### Calculated electron affinity, ionisation energy and minimum direct gap of films with (10-10) faces

All values below come from LDA calculations in CP2K and give the electron affinity, ionisation energy and minimum direct gap of 6 films with (10-10) faces. The crystal structures come from an earlier relaxation with r2SCAN.

```
crystal           crystal structure              film  electron affinity (eV)  ionisation energy (eV)  minimum direct gap (eV)
CsCaBr3(10-10)             P6_3/mmc            20.0 Å                    2.27                     6.3                    4.063
MgTe(10-10)                wurtzite             4.0 Å                    3.29                     6.1                    2.848
SiC(10-10)                   P6_3mc   8.0 Å, H-capped                    2.19                     5.0                    2.793
Al2GaB3N6(10-10)               P31m             8.6 Å                    2.61                     5.4                    2.778
AlGaInAs3(10-10)             P6_3mc             3.5 Å                    3.73                     5.3                    1.522
Ge3Sn(10-10)                  P-3m1  14.4 Å, H-capped                    3.79                     4.0                    0.161
```

As a rule, where the ionisation energy is higher, the minimum direct gap is larger too. Exceptions exist, among them Al2GaB3N6(10-10) and SiC(10-10). The ionisation energy of Al2GaB3N6(10-10) is higher (5.4 eV versus 5.0 eV), while its minimum direct gap is smaller (2.778 eV versus 2.793 eV).